### Crystals of space group C2/m: calculated minimum direct gaps

The minimum direct gaps shown in the table for 13 crystals of space group C2/m are not measured but computed, using GLLB-SC as implemented in GPAW 26.7.0. It should be kept in mind that the geometries come from a prior relaxation with PBE+D3(BJ). Unlike the other columns, the mean atomic mass is not computed from the calculations. It is fixed by the formula alone.

<table>
<tr><th>crystal</th><th>minimum direct gap (eV)</th><th>mean atomic mass (u)</th></tr>
<tr><td>Bi4TeSe5</td><td>0.7</td><td>135.8</td></tr>
<tr><td>ZnPTe3</td><td>0.8</td><td>95.8</td></tr>
<tr><td>HfPt2Se6</td><td>0.9</td><td>115.8</td></tr>
<tr><td>Zr2HfSe6</td><td>1.0</td><td>92.8</td></tr>
<tr><td>ZrHf2TiS8</td><td>1.0</td><td>62.7</td></tr>
<tr><td>ZrSeS</td><td>1.2</td><td>67.4</td></tr>
<tr><td>GaTe</td><td>1.3</td><td>98.7</td></tr>
<tr><td>W2TeSe3</td><td>1.5</td><td>122.0</td></tr>
<tr><td>Zr2HfS6</td><td>1.8</td><td>61.5</td></tr>
<tr><td>SbBr3</td><td>3.5</td><td>90.4</td></tr>
<tr><td>InBr3</td><td>4.4</td><td>88.6</td></tr>
<tr><td>Mg2ZnCl6</td><td>7.3</td><td>36.3</td></tr>
<tr><td>YCl3</td><td>8.0</td><td>48.8</td></tr>
</table>

If we order the crystals by mean atomic mass, we see that those with a higher mean atomic mass mostly have a smaller minimum direct gap, though not in every case. W2TeSe3 and Zr2HfSe6 run against this tendency. W2TeSe3 has the higher mean atomic mass (122.0 u against 92.8 u), while its minimum direct gap of 1.5 eV is larger than the 1.0 eV of Zr2HfSe6. The two ends of the table in minimum direct gap are YCl3, with 8.0 eV, and Bi4TeSe5, with 0.7 eV, the former having the largest minimum direct gap and the latter the smallest minimum direct gap.